A computational survey of maximum shift of a host atom, gap between filled and empty levels and outward shift of the neighbours in oxygen vacancies

We report the maximum shift of a host atom, gap between filled and empty levels and outward shift of the neighbours of 9 oxygen vacancies, calculated at the PBE level with VASP 6.6.1.

\begin{tabular}{lrrrrr}
\hline
crystal & crystal structure & defect & max. shift of a host atom (Å) & gap between filled and empty levels (eV) & mean outward shift of neighbours (Å) \\
\hline
ZrHf2TiO8 & I-42m & O vacancy (4-fold site), cell of 23 atoms & 0.2 & 0.5 & -0.13 \\
Sr2TiSnO6 & C2/m & O vacancy (5-fold site), cell of 29 atoms & 0.4 & 2.1 & -0.09 \\
MgZn3O4 & P3m1 & O vacancy (site 2 of 4), cell of 31 atoms & 0.3 & 0.9 & -0.06 \\
SiO2 & P4\_2/mnm & O vacancy, +1.2\% biaxial strain in the (001) plane, cell of 23 atoms & 0.1 & 3.4 & -0.03 \\
Ta2O5 & Cmmm & O vacancy (site 2 of 3), cell of 27 atoms & 0.1 & 0.6 & -0.02 \\
HfO2 & P2\_1/c & O vacancy (3-fold site), cell of 23 atoms & 0.1 & 1.0 & -0.02 \\
BaZrO3 & P4/mmm & O vacancy (site 1 of 2), +1.5\% biaxial strain in the (001) plane, cell of 29 atoms & 0.0 & 0.0 & 0.04 \\
PbBiSbO6 & P312 & O vacancy, cell of 26 atoms & 0.5 & 0.9 & 0.09 \\
WO3 & P4/nmm & O vacancy (next to 1 W), cell of 31 atoms & 0.4 & 0.0 & 0.40 \\
\hline
\end{tabular}

Within this set, the gap between filled and empty levels shows no evident dependence on the maximum shift of a host atom. Of the crystals considered, the O vacancy in PbBiSbO6 has the largest maximum shift of a host atom, at 0.5 Å, whereas the O vacancy in BaZrO3 has the smallest, at 0.0 Å.